Using rVV10 as implemented in Quantum ESPRESSO 7.5, we computed the work function and density of states near the Fermi level of 6 films that contain nitrogen, and the table shows them side by side. All geometries had first been relaxed with PBEsol, a different method from the one used here.

| crystal | crystal structure | film | work function (eV) | DOS within 0.2 eV of the Fermi level (states/eV per atom) |
|---|---|---|---|---|
| Mo2N(10-11) | R-3m | 12.3 Å | 4.303 | 0.64 |
| ZrHfTiN3(010) | Imm2 | 8.9 Å | 2.747 | 0.49 |
| ZrHfN2(110) | P4/mmm | 9.0 Å | 2.775 | 0.44 |
| Hf2NbN3(001) | Immm | 19.0 Å | 3.991 | 0.42 |
| ZrN(001) | rock salt | 11.4 Å | 2.573 | 0.36 |
| HfN(001) | rock salt | 13.5 Å | 2.719 | 0.30 |

In most rows, work function and density of states near the Fermi level move together: a larger work function usually comes with a higher density of states near the Fermi level. The rule does not hold for every pair. Hf2NbN3(001) has a larger work function than ZrHfTiN3(010) (3.991 eV against 2.747 eV), yet a lower density of states near the Fermi level (0.42 states/eV per atom against 0.49 states/eV per atom). Of all the crystals listed, Mo2N(10-11) has the largest work function (4.303 eV) and ZrN(001) the smallest work function (2.573 eV).